Computed Debye temperature, lattice parameter c and Poisson's ratio for crystals of space group Aem2

Calculations with PBEsol in the unnamed code provided the Debye temperature, lattice parameter c and Poisson's ratio of the 6 crystals of space group Aem2 listed here.

| crystal | elastic Debye temperature (K) | c (Å) | Poisson's ratio |
|---|---|---|---|
| CdCu2SnTe4 | 169 | 12.263 | 0.3609 |
| Li2HgSiSe4 | 191 | 10.955 | 0.3296 |
| CdCu2SiTe4 | 191 | 11.944 | 0.3505 |
| Hf3TaSiGe | 372 | 9.151 | 0.2230 |
| Hf3TaSiC | 398 | 8.683 | 0.2263 |
| VMoSi2Ge2 | 621 | 7.991 | 0.1864 |

Among these crystals, the Poisson's ratio is highest for CdCu2SnTe4, at 0.3609, and lowest for VMoSi2Ge2, at 0.1864. Crystals with a larger lattice parameter c mostly have a higher Poisson's ratio as well. Hf3TaSiGe does not follow this tendency: its lattice parameter c is larger than that of Hf3TaSiC (9.151 Å compared with 8.683 Å), yet its Poisson's ratio is lower (0.2230 compared with 0.2263).